Listed are 8 crystals of space group P-4m2 together with their minimum direct gaps. The numbers come from calculations with G0W0@LDA, run in ABINIT. Be aware that the structures were not relaxed with the same method. The relaxation was done earlier with PBE. No calculation is behind the mean atomic mass. It is fixed by the composition given in the formula.

\begin{tabular}{lrr}
\hline
crystal & mean atomic mass (u) & minimum direct gap (eV) \\
\hline
ZrHfSe4 & 98 & 0.6 \\
InAlSb2 & 96 & 0.7 \\
Si3Sn & 51 & 0.8 \\
Cd2SeS & 84 & 1.3 \\
SiPbC2 & 65 & 1.5 \\
Al2AsP & 40 & 2.1 \\
GaAlP2 & 40 & 2.4 \\
ScTaO4 & 48 & 4.4 \\
\hline
\end{tabular}

There is a general tendency for a higher mean atomic mass to go with a smaller minimum direct gap. Do not expect it to hold for every pair. ScTaO4 runs against this trend. Its mean atomic mass is higher than that of Al2AsP (48 u against 40 u), yet its minimum direct gap is larger (4.4 eV against 2.1 eV). The largest minimum direct gap in the table belongs to ScTaO4, at 4.4 eV. At the other end, ZrHfSe4 has the smallest minimum direct gap, at 0.6 eV.